## Crystals of four elements: mean nearest-neighbour distance, formation energy and density of states near the Fermi level

We calculate the mean nearest-neighbour distance, formation energy and density of states near the Fermi level of 11 crystals of four elements with PBE in VASP 6.6.1, and the following table reports the results. We derive the mean atomic mass from the formula alone, not from the calculations.

```
crystal      structure  mean atomic mass (u)  mean nearest-neighbour distance (Å)  formation energy (eV/atom)  DOS within 0.2 eV of the Fermi level (states/eV per atom)
Zn2GeSbP          P4mm                    71                                2.688                      0.1933                                                      0.328
HfTi3Si2Ge2       Pmmm                    65                                2.646                     −0.4526                                                      0.580
Na2TaNbP4         C2/m                    55                                2.628                     −0.5165                                                      0.348
MnFeNi4Pd2       P-4m2                    70                                2.587                     −0.0974                                                      0.709
BaFeCoAs2        I-4m2                    80                                2.541                     −0.5904                                                      0.565
CaHfPN             R3m                    66                                2.447                     −1.2842                                                      0.156
PdPtIr2Si4          Pm                   100                                2.415                     −0.6945                                                      0.154
CoPdSiGe        Pmn2_1                    67                                2.378                     −0.3783                                                      0.373
ZrHf2Ti2N5      I4/mmm                    61                                2.148                     −1.7207                                                      0.382
Ti2CrCN2          P3m1                    31                                2.076                     −1.0826                                                      0.391
Y2Sc2BN5        I4/mmm                    35                                1.939                     −1.1523                                                      0.049
```

The formation energy and the mean nearest-neighbour distance largely move together: where the formation energy is higher, the mean nearest-neighbour distance is usually larger too. One exception concerns CoPdSiGe and BaFeCoAs2: CoPdSiGe has the higher formation energy, −0.3783 eV/atom compared with −0.5904 eV/atom, but its mean nearest-neighbour distance, 2.378 Å, is smaller than the 2.541 Å of BaFeCoAs2. For the mean nearest-neighbour distance, Zn2GeSbP marks the upper end of the table at 2.688 Å, and Y2Sc2BN5 marks the lower end at 1.939 Å.